Calculated mean nearest-neighbour distance and surface energy of films with (001) faces

This table collects the calculated mean nearest-neighbour distance and surface energy of 9 films with (001) faces. All values come from PBEsol calculations carried out in VASP.

| crystal | crystal structure | film | mean nearest-neighbour distance (Å) | surface energy (J/m²) |
|---|---|---|---|---|
| KCl(001) | rock salt | 18.7 Å | 3.11 | 0.1 |
| Fe2CoO3(001) | I4/mmm | 12.6 Å | 2.07 | 0.6 |
| ZnP2(001) | P4_12_12 | 18.4 Å | 2.22 | 0.6 |
| Cd2P3I(001) | C2/c | 7.4 Å | 2.46 | 0.7 |
| Co2SbAsSe2(001) | P2_1 | 5.8 Å | 2.30 | 0.9 |
| Al3Ag(001) | C2/m | 9.6 Å | 2.72 | 1.0 |
| Al4Ni3(001) | C2/m | 9.1 Å | 2.37 | 1.6 |
| TiAlW(001) | Fmm2 | 7.0 Å | 2.65 | 2.3 |
| Hf3C2N(001) | Immm | 9.7 Å | 2.21 | 4.3 |

- No clear pattern links the mean nearest-neighbour distance to the surface energy in these data.
- ZnP2(001) and Hf3C2N(001) have nearly the same mean nearest-neighbour distance (2.22 Å and 2.21 Å) but clearly different surface energies (0.6 J/m² and 4.3 J/m²).
- At 4.3 J/m², the surface energy of Hf3C2N(001) is the highest in the table. The surface energy of KCl(001), at 0.1 J/m², is the lowest.